Below are 13 films with (100) faces with their surface energy, ionisation energy and electron affinity. All values come from PBE calculations run in VASP.

| crystal | crystal structure | film | surface energy (J/m²) | ionisation energy (eV) | electron affinity (eV) |
|---|---|---|---|---|---|
| GeO2(100) | Pbcn | 8.8 Å | 1.3 | 8.363 | 6.70 |
| GeSnO4(100) | Cmmm | 9.8 Å | 1.0 | 7.721 | 7.15 |
| HfTiO4(100) | P-42_1m | 9.5 Å | 0.8 | 7.555 | 4.61 |
| TaNbO5(100) | Pmn2_1 | 9.6 Å | 0.7 | 6.221 | 4.10 |
| Cd2SeS(100) | Pmn2_1 | 8.6 Å | 0.3 | 5.872 | 4.36 |
| Al4GaP5(100) | I-4 | 8.7 Å | 1.4 | 5.558 | 4.84 |
| Bi2Se3(100) | Pnma | 17.5 Å | 0.1 | 5.356 | 4.39 |
| Mg2SiSnN4(100) | I-4 | 9.5 Å | 2.8 | 5.325 | 5.30 |
| Al2GaSb2As(100) | Imm2 | 10.7 Å | 0.5 | 4.891 | 4.19 |
| K4NaCl5(100) | C2/m | 12.8 Å | 0.3 | 4.822 | 1.10 |
| Pb3TeSe2(100) | Immm | 12.8 Å | 0.1 | 4.571 | 3.53 |
| KMgSb(100) | P4/nmm | 9.7 Å | 0.4 | 3.544 | 2.58 |
| HfNbO4(100) | Pmmn | 7.1 Å | 0.7 | 3.220 | 3.13 |

Of all entries, GeO2(100) reaches the highest ionisation energy with 8.363 eV, while HfNbO4(100) stays at 3.220 eV, the lowest value listed. The electron affinity and the ionisation energy tend to rise together: where the electron affinity is larger, the ionisation energy is usually higher.

An exception appears with Mg2SiSnN4(100), whose electron affinity of 5.30 eV exceeds that of TaNbO5(100) (4.10 eV). Its ionisation energy, 5.325 eV, is nevertheless lower than that of TaNbO5(100), 6.221 eV. HfNbO4(100) and K4NaCl5(100) form a further exception. HfNbO4(100)'s electron affinity is larger, at 3.13 eV against 1.10 eV, and still its ionisation energy is lower: 3.220 eV against 4.822 eV for K4NaCl5(100). Among the 5 crystals that contain oxygen, the ionisation energy averages 6.616 eV. The other crystals average 4.992 eV.